Crystals that contain nickel: densities of states near the Fermi level

The table lists the densities of states near the Fermi level of 8 crystals that contain nickel, calculated with mBEEF in VASP. The formula alone fixes the mean atomic mass, so it is not a calculated result.

```
crystal   structure  DOS within 0.2 eV of the Fermi level (states/eV per atom)  mean atomic mass (u)
Al4Ni3Rh     P4/mmm                                                      0.482                  48.4
InNi4Ge3      Im-3m                                                      0.442                  70.9
Al2Ni        P2_1/m                                                      0.424                  37.6
AlNi4Ge3      Im-3m                                                      0.369                  60.0
GaNi4Ge3      Im-3m                                                      0.366                  65.3
NiSi2      fluorite                                                      0.276                  38.3
Al3NiCu2     P4/mmm                                                      0.212                  44.5
Al3NiAg2     P4/mmm                                                      0.194                  59.2
```

Al3NiAg2 shows the lowest density of states near the Fermi level, 0.194 states/eV per atom, and Al4Ni3Rh the highest, 0.482 states/eV per atom. Across these crystals, the density of states near the Fermi level does not follow the mean atomic mass in any clear way. Along AlNi4Ge3 0.369 states/eV per atom, GaNi4Ge3 0.366 states/eV per atom, InNi4Ge3 0.442 states/eV per atom, where only one element moves down its group, the density of states near the Fermi level goes up and down.